**Crystals that contain silver compared by volume per atom, minimum optical phonon frequency, lattice thermal conductivity at 300 K and maximum zone-centre phonon frequency without LO shift**

The table lists volume per atom, minimum optical phonon frequency, lattice thermal conductivity at 300 K and maximum zone-centre phonon frequency without LO shift for 9 crystals that contain silver, calculated at the r2SCAN level with the unnamed plane-wave code.

| crystal | volume per atom (Å³) | min. optical phonon at Γ (cm⁻¹) | lattice thermal conductivity at 300 K (W/(m K)) | max. phonon at Γ, no LO shift (cm⁻¹) |
|---|---|---|---|---|
| TlAgHg2Te4 (I-42m) | 35.40 | 21.48 | 1.0 | 139.4 |
| In2CuAgTe4 (I-4) | 32.14 | 39.80 | 3.5 | 170.1 |
| TlCd2AgSe4 (I-42m) | 29.06 | 32.79 | 2.2 | 186.1 |
| InCd2AgSe4 (I-42m) | 28.47 | 33.58 | 2.2 | 204.1 |
| CdAg2GeTe4 (I-42m) | 32.26 | 27.42 | 1.2 | 219.8 |
| CdAg2SnSe4 (I-42m) | 28.03 | 27.39 | 0.7 | 226.7 |
| GaCd2AgSe4 (I-42m) | 26.84 | 33.04 | 2.1 | 236.0 |
| AlCd2AgSe4 (I-42m) | 26.69 | 33.78 | 2.1 | 347.1 |
| Mg2AlAgSe4 (I-42m) | 25.47 | 47.54 | 2.7 | 356.6 |

The lattice thermal conductivity at 300 K is highest for In2CuAgTe4, at 3.5 W/(m K), and lowest for CdAg2SnSe4, at 0.7 W/(m K). A higher lattice thermal conductivity at 300 K tends to go with a higher minimum optical phonon frequency. Counter to this, the minimum optical phonon frequency of TlCd2AgSe4 (32.79 cm⁻¹) is lower than that of AlCd2AgSe4 (33.78 cm⁻¹), although TlCd2AgSe4 has the higher lattice thermal conductivity at 300 K (2.2 W/(m K) against 2.1 W/(m K)).